For 6 crystals that contain cadmium, the table gives the Poisson's ratio and net spin moment per atom, as calculated with r2SCAN+rVV10 in the unnamed plane-wave code.

\begin{tabular}{lrrr}
\hline
crystal & structure & Poisson's ratio & net moment per atom (μB) \\
\hline
CdCoSe2 & P-4m2 & 0.29 & 0.8 \\
CrAl3Cd2S8 & R-3m & 0.33 & 0.2 \\
CrAlCdS4 & Imma & 0.33 & 0.4 \\
Cr3AlCd2S8 & R-3m & 0.33 & 0.6 \\
Cr2CdS4 & spinel & 0.34 & 0.9 \\
La2MnCdO6 & R-3 & 0.38 & 0.3 \\
\hline
\end{tabular}

The highest Poisson's ratio belongs to La2MnCdO6, at 0.38. The lowest belongs to CdCoSe2, at 0.29. Net spin moment per atom and Poisson's ratio appear unrelated in these data.